A table of minimum direct gap, density and lattice parameter c for crystals of space group R-3c

The table lists the calculated minimum direct gap, density and lattice parameter c of 11 crystals of space group R-3c, obtained at the AM05 level with SIESTA 5.4.2. The mean atomic mass in the table was not a result of the calculations. It followed directly from the chemical formula.

| crystal | mean atomic mass (u) | minimum direct gap (eV) | density (g/cm³) | c (Å) |
|---|---|---|---|---|
| AlBO3 | 17.2 | 5.833 | 3.6 | 13.71 |
| ScBO3 | 20.8 | 4.261 | 3.5 | 15.21 |
| ZnCO3 | 25.1 | 4.785 | 4.4 | 14.88 |
| GaBO3 | 25.7 | 3.936 | 4.9 | 14.21 |
| LaAlO3 | 42.8 | 3.917 | 6.5 | 13.09 |
| InF3 | 43.0 | 3.849 | 5.0 | 14.88 |
| LuBO3 | 46.8 | 5.383 | 6.9 | 16.14 |
| In2O3 | 55.5 | 1.007 | 7.0 | 14.62 |
| La2O3 | 65.2 | 4.107 | 6.2 | 15.56 |
| Sc2Se3 | 65.4 | 1.165 | 4.5 | 18.40 |
| Y2Se3 | 82.9 | 2.199 | 4.9 | 19.22 |

The lattice parameter c ranged from 13.09 Å for LaAlO3 to 19.22 Å for Y2Se3. Broadly, the crystals with the larger lattice parameters c were also those with the higher mean atomic masses.

One exception was ScBO3 compared with LaAlO3. Its lattice parameter c was larger, at 15.21 Å versus 13.09 Å, but its mean atomic mass, at 20.8 u, was lower than the 42.8 u of LaAlO3. The mean lattice parameter c was 14.68 Å for the 8 crystals that contain oxygen and 17.50 Å for the remainder.